Films with (001) faces, calculated net spin moment per atom and density of states near the Fermi level

The net spin moment per atom and density of states near the Fermi level given here for 12 films with (001) faces come from PW91 calculations in FLEUR. Structures had been relaxed with PBEsol before these calculations.

\begin{tabular}{lrrrr}
\hline
crystal & crystal structure & film & net moment per atom (μB) & DOS within 0.2 eV of the Fermi level (states/eV per atom) \\
\hline
MnSe(001) & – & 8 Å, Mn at the surface & 2.3 & 0.381 \\
FeCo(001) & Cmme & 7.9 Å & 2.2 & 1.304 \\
FeCo2Pt(001) & – & 9 Å, Fe at the surface & 1.7 & 0.943 \\
Co2PtRh(001) & – & 9 Å, Rh at the surface & 1.3 & 1.185 \\
AlCo2Ru2(001) & – & 7 Å, Co at the surface & 1.1 & 1.594 \\
Co2Ni2Cu(001) & – & 12 Å, Co at the surface & 0.9 & 1.112 \\
MnZn2Se3(001) & – & 8 Å, Zn at the surface & 0.7 & 0.370 \\
MnAlGe(001) & P4/nmm & 11.7 Å & 0.7 & 0.463 \\
Ni(001) & fcc & 6.9 Å & 0.7 & 1.757 \\
Co2PtSi(001) & – & 9 Å, Si at the surface & 0.6 & 1.091 \\
CoWMo(001) & – & 13 Å, Co at the surface & 0.4 & 1.081 \\
Al4FeCo(001) & – & 13 Å, Fe at the surface & 0.3 & 0.694 \\
\hline
\end{tabular}

No clear link between density of states near the Fermi level and net spin moment per atom appears here. Of the crystals, 3 contain manganese. Their mean density of states near the Fermi level is 0.405 states/eV per atom, against 1.196 states/eV per atom for the rest. The highest density of states near the Fermi level belongs to Ni(001) (1.757 states/eV per atom), the lowest density of states near the Fermi level to MnZn2Se3(001) (0.370 states/eV per atom).